## Table of maximum shift of a host atom and defect formation energy for point defects in crystals that contain antimony

This table gives the maximum shift of a host atom and defect formation energy for 10 point defects in crystals that contain antimony. The values come from calculations with PBE, done in VASP 6.6.1.

| crystal | crystal structure | defect | max. shift of a host atom (Å) | defect formation energy (eV) |
|---|---|---|---|---|
| AlGa3Sb4 | Pm | Ga-on-Al antisite (site 2 of 2), cell of 32 atoms | 0.006 | 0.01 |
| Mg2CuAgSb2 | R3m | Li interstitial, cell of 25 atoms | 0.144 | -0.10 |
| Al3In2Sb5 | R3m | Al-on-Sb antisite (site 5 of 5), cell of 30 atoms | 0.250 | 1.98 |
| BiSbSe3 | – | Bi vacancy, sheet, cell of 19 atoms | 0.269 | 2.89 |
| GaInSb2 | P-4m2 | Ga vacancy, cell of 31 atoms | 0.332 | 2.17 |
| ZrCdSb2 | P3m1 | Sb interstitial, cell of 37 atoms | 0.373 | 0.69 |
| Sb4Te5Se | Cm | Te-on-Sb antisite (site 3 of 4), cell of 30 atoms | 0.391 | 0.95 |
| In4Sb3As | P-43m | In vacancy, cell of 31 atoms | 0.455 | 2.48 |
| Ag5HgSbO6 | P-31c | Sb-on-Ag antisite (3-fold site), cell of 26 atoms | 0.550 | -0.31 |
| GaAgSbCl | R3m | Ag interstitial, cell of 29 atoms | 2.017 | 1.14 |

The maximum shift of a host atom is largest for the Ag interstitial in GaAgSbCl, with 2.017 Å. It is smallest for the Ga-on-Al antisite in AlGa3Sb4, with 0.006 Å. The data give no clear trend between the maximum shift of a host atom and the defect formation energy. The 3 crystals that contain silver have a mean maximum shift of a host atom of 0.904 Å. For the others, the mean is 0.297 Å.

Only neutral defects are considered. Atoms removed or added are exchanged with the pure elements.